The table below lists the lattice parameter a, effective electron mass and band gap of 8 crystals of space group Fm-3m that contain oxygen, calculated with PBEsol in Quantum ESPRESSO.

\begin{tabular}{lrrr}
\hline
crystal & a (Å) & electron mass (mₑ) & band gap (eV) \\
\hline
Ca2ZrHfO6 & 8.171 & 0.51 & 3.490 \\
Ba2ZnMoO6 & 8.074 & 1.42 & 2.240 \\
Sr2VGaO6 & 7.664 & 1.53 & 1.504 \\
Ca2TiPbO6 & 8.024 & 0.39 & 2.255 \\
ZrHfPb2O6 & 8.258 & 0.27 & 2.373 \\
Mg2HfTiO6 & 7.829 & 0.28 & 1.248 \\
K2TaNbO6 & 7.960 & 0.39 & 1.811 \\
ZrTiGe2O6 & 7.922 & 0.27 & 1.667 \\
\hline
\end{tabular}

Crystals with a larger lattice parameter a tend to have a larger band gap as well. Ba2ZnMoO6 and Ca2TiPbO6 go against this tendency. The lattice parameter a is 8.074 Å for Ba2ZnMoO6 and 8.024 Å for Ca2TiPbO6, so it is larger for Ba2ZnMoO6, but the band gap of Ba2ZnMoO6 is smaller: 2.240 eV compared with 2.255 eV.